# Values of elastic constant C44, density, elastic constant C11 and elastic constant C33 for crystals that contain sulfur

Calculations with PBEsol in the unnamed code gave elastic constant C44, density, elastic constant C11 and elastic constant C33 for 11 crystals that contain sulfur. The table collects the results.

| crystal | C44 (GPa) | density (g/cm³) | C11 (GPa) | C33 (GPa) |
|---|---|---|---|---|
| MgGaInS4 (R3m) | 23 | 3.739 | 89.9 | 87 |
| Mg8TeSe4S3 (R-3m) | 45 | 3.832 | 125.8 | 125 |
| LiMg2GaS4 (I-42m) | 30 | 2.476 | 66.8 | 65 |
| Sn4S5 (I4/m) | 14 | 4.920 | 93.6 | 116 |
| Pb2SeS (P3m1) | 12 | 6.568 | 54.6 | 90 |
| WS3 (P6/mmm) | 18 | 4.263 | 163.5 | 217 |
| MgZn3TeS3 (P3m1) | 21 | 4.169 | 99.8 | 114 |
| AlGa3Cd4As4S4 (R3m) | 25 | 4.907 | 108.6 | 126 |
| Sn2SeS (P4/mmm) | 18 | 5.771 | 98.2 | 148 |
| Hg3TeS2 (P3m1) | 11 | 7.776 | 73.8 | 85 |
| HfZnCu2S4 (I-42m) | 19 | 5.397 | 102.3 | 101 |

- The density ranges from 2.476 g/cm³ for LiMg2GaS4 to 7.776 g/cm³ for Hg3TeS2.
- In most pairs of crystals, the one with the higher elastic constant C44 has the lower density.
- The tendency fails for AlGa3Cd4As4S4 and MgZn3TeS3. The elastic constant C44 is 25 GPa for AlGa3Cd4As4S4 and 21 GPa for MgZn3TeS3. The density is 4.907 g/cm³ for AlGa3Cd4As4S4 and 4.169 g/cm³ for MgZn3TeS3, so that of AlGa3Cd4As4S4 is higher.
- Crystals that contain magnesium number 4. Their density averages 3.554 g/cm³. The rest average 5.657 g/cm³.